## Mean nearest-neighbour distance, Debye temperature, longitudinal speed of sound and band gap of crystals that contain aluminium

What follows is a table of mean nearest-neighbour distance, Debye temperature, longitudinal speed of sound and band gap for 16 crystals that contain aluminium, computed with PBEsol in the unnamed code. Whether every crystal here can be made is not something these calculations show. Some are known only on paper.

| crystal | mean nearest-neighbour distance (Å) | elastic Debye temperature (K) | longitudinal speed of sound (km/s) | band gap (eV) |
|---|---|---|---|---|
| LuYAl2O6 (Imm2) | 1.9481 | 594 | 6.99 | 4.49 |
| Al2GaInS6 (R3) | 2.4009 | 416 | 6.21 | 1.63 |
| AlPSe2S2 (C2) | 2.1523 | 244 | 3.60 | 1.47 |
| Al7AsP6 (Cm) | 2.3729 | 504 | 7.50 | 1.36 |
| Sc3Al3In5BN12 (P31m) | 1.9246 | 493 | 6.83 | 1.00 |
| Al5Sb3As2 (Imm2) | 2.5270 | 314 | 5.03 | 0.89 |
| Al2NiS4 (C2/m) | 2.3499 | 462 | 6.45 | 0.35 |
| TiAl2Rh (P-6m2) | 2.6052 | 491 | 6.51 | 0.00 |
| Al5CuWMo (P4/mmm) | 2.6540 | 539 | 6.66 | 0.00 |
| Ti2TaAl5 (P4/mmm) | 2.7631 | 513 | 6.58 | 0.00 |
| Ti3Al2W (P4/mmm) | 2.7242 | 416 | 5.84 | 0.00 |
| Ti3Al3C5 (P6_3/mmc) | 2.0448 | 925 | 10.12 | 0.00 |
| Al3CuRu2 (Cmmm) | 2.5332 | 528 | 6.66 | 0.00 |
| Al6Cu3Ir (P3m1) | 2.4610 | 490 | 6.22 | 0.00 |
| Al3CoNiRh (P4mm) | 2.4858 | 537 | 6.77 | 0.00 |
| Al2CuAu (P3m1) | 2.5982 | 236 | 4.20 | 0.00 |

The largest mean nearest-neighbour distance in the table belongs to Ti2TaAl5 at 2.7631 Å, and the smallest to Sc3Al3In5BN12 at 1.9246 Å. By and large, the band gap is smaller for crystals whose mean nearest-neighbour distance is larger. Against the tendency, Al5Sb3As2 and Ti3Al3C5 stand the other way round in band gap: Al5Sb3As2 has the larger mean nearest-neighbour distance (2.5270 Å vs. 2.0448 Å), but a band gap of 0.89 eV, which is larger than 0.00 eV. The mean nearest-neighbour distance of LuYAl2O6 (1.9481 Å) is close to that of Sc3Al3In5BN12 (1.9246 Å). Their band gap, however, is 4.49 eV and 1.00 eV respectively.